Each of the 12 tin-doped crystals that contain indium in the table was calculated with PBEsol in GPAW, and the rows give the resulting density of states near the Fermi level and substitution energy.

```
crystal     crystal structure                      defect  DOS within 0.4 eV of the Fermi level (states/eV per atom)  substitution energy (eV)
AlInTe3                   R-3  Sn-doped, cell of 30 atoms                                                       0.16                      0.92
In2SbAs                   R3m  Sn-doped, cell of 28 atoms                                                       0.12                      0.68
In2SbP                    R3m  Sn-doped, cell of 28 atoms                                                       0.14                      0.66
GaIn2Sb3                 P3m1  Sn-doped, cell of 24 atoms                                                       0.14                      0.60
AlInSbP                   R3m  Sn-doped, cell of 28 atoms                                                       0.13                      0.55
GaInSbAs                  R3m  Sn-doped, cell of 28 atoms                                                       0.15                      0.48
Ga2InSb2As               P3m1  Sn-doped, cell of 24 atoms                                                       0.12                      0.43
Al3InC3                 P-6m2  Sn-doped, cell of 28 atoms                                                       0.27                     -0.07
In2Pt            antifluorite  Sn-doped, cell of 24 atoms                                                       0.41                     -0.09
KNa3Al2In2              P-4m2  Sn-doped, cell of 32 atoms                                                       0.24                     -0.10
Nb3In                   Pm-3n  Sn-doped, cell of 32 atoms                                                       1.28                     -0.77
Ca2Mg3In                 R-3m  Sn-doped, cell of 24 atoms                                                       0.58                     -1.00
```

The 6 crystals that contain antimony have a mean density of states near the Fermi level of 0.13 states/eV per atom, the others one of 0.49 states/eV per atom. As a rule, where the density of states near the Fermi level is higher, the substitution energy is lower. Compare Sn-doped AlInTe3 with Sn-doped Ga2InSb2As: although Sn-doped AlInTe3 has the higher density of states near the Fermi level, 0.16 states/eV per atom as opposed to 0.12 states/eV per atom, its substitution energy (0.92 eV) is higher than that of Sn-doped Ga2InSb2As (0.43 eV).

The defect energies are given for neutral defects, with atoms exchanged with the pure elements.